Table of gap between filled and empty levels and maximum shift of a host atom for sulfur interstitials

For each of 13 sulfur interstitials, the gap between filled and empty levels and maximum shift of a host atom were calculated with r2SCAN+D3(BJ) using VASP 6.6.1 and are given in the table below.

```json
[
  {"crystal": "Al4Se3S", "crystal structure": "Cm", "defect": "S interstitial, cell of 33 atoms", "gap between filled and empty levels (eV)": 1.641, "max. shift of a host atom (Å)": 2.91},
  {"crystal": "ZrHfS4", "crystal structure": "P2/m", "defect": "S interstitial, cell of 25 atoms", "gap between filled and empty levels (eV)": 1.390, "max. shift of a host atom (Å)": 1.09},
  {"crystal": "HfS2", "crystal structure": "CdI2 type", "defect": "S interstitial, cell of 28 atoms", "gap between filled and empty levels (eV)": 1.335, "max. shift of a host atom (Å)": 1.05},
  {"crystal": "Sb4Se3S3", "crystal structure": "Pm", "defect": "S interstitial, cell of 41 atoms", "gap between filled and empty levels (eV)": 1.223, "max. shift of a host atom (Å)": 0.94},
  {"crystal": "W2MoTeS5", "crystal structure": "Cm", "defect": "S interstitial, cell of 28 atoms", "gap between filled and empty levels (eV)": 1.158, "max. shift of a host atom (Å)": 1.55},
  {"crystal": "HfSnS4", "crystal structure": "P-3m1", "defect": "S interstitial, cell of 25 atoms", "gap between filled and empty levels (eV)": 0.988, "max. shift of a host atom (Å)": 1.04},
  {"crystal": "ZrSnSeS3", "crystal structure": "P3m1", "defect": "S interstitial, cell of 25 atoms", "gap between filled and empty levels (eV)": 0.906, "max. shift of a host atom (Å)": 1.04},
  {"crystal": "Ga4TeSe2S", "crystal structure": "P3m1", "defect": "S interstitial, cell of 33 atoms", "gap between filled and empty levels (eV)": 0.805, "max. shift of a host atom (Å)": 1.35},
  {"crystal": "HfSeS", "crystal structure": "P3m1", "defect": "S interstitial, cell of 46 atoms", "gap between filled and empty levels (eV)": 0.679, "max. shift of a host atom (Å)": 1.06},
  {"crystal": "Sb6Te6Se2S", "crystal structure": "Cm", "defect": "S interstitial, cell of 31 atoms", "gap between filled and empty levels (eV)": 0.455, "max. shift of a host atom (Å)": 1.21},
  {"crystal": "MoSeS", "crystal structure": "P-3m1", "defect": "S interstitial, cell of 37 atoms", "gap between filled and empty levels (eV)": 0.353, "max. shift of a host atom (Å)": 1.51},
  {"crystal": "Mo4Se5S3", "crystal structure": "P3m1", "defect": "S interstitial, cell of 37 atoms", "gap between filled and empty levels (eV)": 0.026, "max. shift of a host atom (Å)": 1.51},
  {"crystal": "Mo2TeS3", "crystal structure": "P3m1", "defect": "S interstitial, cell of 25 atoms", "gap between filled and empty levels (eV)": 0.000, "max. shift of a host atom (Å)": 1.31}
]
```

No clear relation between the maximum shift of a host atom and the gap between filled and empty levels is apparent in these data. The gap between filled and empty levels is largest for the S interstitial in Al4Se3S, at 1.641 eV, and smallest for the S interstitial in Mo2TeS3, at 0.000 eV.